Worked example: minimum direct gaps of crystals of space group P6_3mc

For this exercise we calculated the minimum direct gaps of 11 crystals of space group P6_3mc with PBEsol, using Quantum ESPRESSO 7.5, and collected the results in the table. The mean atomic mass in the table is not a result of the calculations. It follows from the formula alone.

```
crystal,mean atomic mass (u),minimum direct gap (eV)
AlGa2Sb3,88.6,0.2
Ga2InN3,49.4,0.6
AlGa2As3,65.2,0.7
HfSi2C3,45.1,0.9
NbInC2,57.9,1.3
AlGa2P3,43.2,1.5
SiSn6O8,57.9,1.6
MgTe,76.0,2.4
AlGa2N3,34.7,2.5
SiGe6O8,39.5,2.6
Mg2Ti3O8,24.6,2.9
```

Crystals with a higher mean atomic mass mostly have a smaller minimum direct gap, although this is a tendency rather than a strict rule. Compare MgTe with Ga2InN3. Although MgTe has the higher mean atomic mass of the two (76.0 u against 49.4 u), its minimum direct gap of 2.4 eV is larger than the 0.6 eV of Ga2InN3. Compare also SiSn6O8 with HfSi2C3. With 57.9 u against 45.1 u, SiSn6O8 has the higher mean atomic mass, while its minimum direct gap is larger: 1.6 eV for SiSn6O8 and 0.9 eV for HfSi2C3. Averaged over the 3 crystals that contain oxygen, the minimum direct gap is 2.4 eV. For the remaining crystals the average is 1.3 eV.